This table lists 8 crystals of space group Pmm2 together with their formation energy, maximum zone-centre phonon frequency without LO shift and minimum optical phonon frequency, each computed with PBEsol as implemented in VASP.

| crystal | formation energy (eV/atom) | max. phonon at Γ, no LO shift (cm⁻¹) | min. optical phonon at Γ (cm⁻¹) |
|---|---|---|---|
| Ag3As | 0.0923 | 166 | 57.6 |
| Hg4TeSe3 | −0.1793 | 168 | 18.2 |
| GaBiSbP | 0.1010 | 282 | 42.5 |
| AlGaIn2Sb4 | −0.0804 | 299 | 40.5 |
| NaLiCo2O4 | −1.3569 | 642 | 83.4 |
| MgGeCS | −0.0532 | 702 | 136.5 |
| HfTi2SiO8 | −3.1148 | 822 | −46.5 |
| Cs2TaNbO6 | −2.6021 | 866 | 62.8 |

Across the table, the formation energy spans from −3.1148 eV/atom in HfTi2SiO8 up to 0.1010 eV/atom in GaBiSbP. On the whole, the data show an inverse tendency, with a lower maximum zone-centre phonon frequency without LO shift mostly found alongside a higher formation energy.

Comparing MgGeCS with Hg4TeSe3 illustrates a departure from the trend. With a formation energy of −0.0532 eV/atom against −0.1793 eV/atom, MgGeCS might be expected to follow the pattern, yet its maximum zone-centre phonon frequency without LO shift of 702 cm⁻¹ is higher than the 168 cm⁻¹ found for Hg4TeSe3. A mean formation energy of −2.3579 eV/atom is obtained for the 3 crystals that contain oxygen, as opposed to −0.0239 eV/atom for the rest of the set.

Imaginary phonon frequencies appear in the table as negative values. Their occurrence demonstrates that the structure is not stable in the form considered. Calculations of this kind do not establish whether all of these crystals can be synthesised, and some exist only on paper.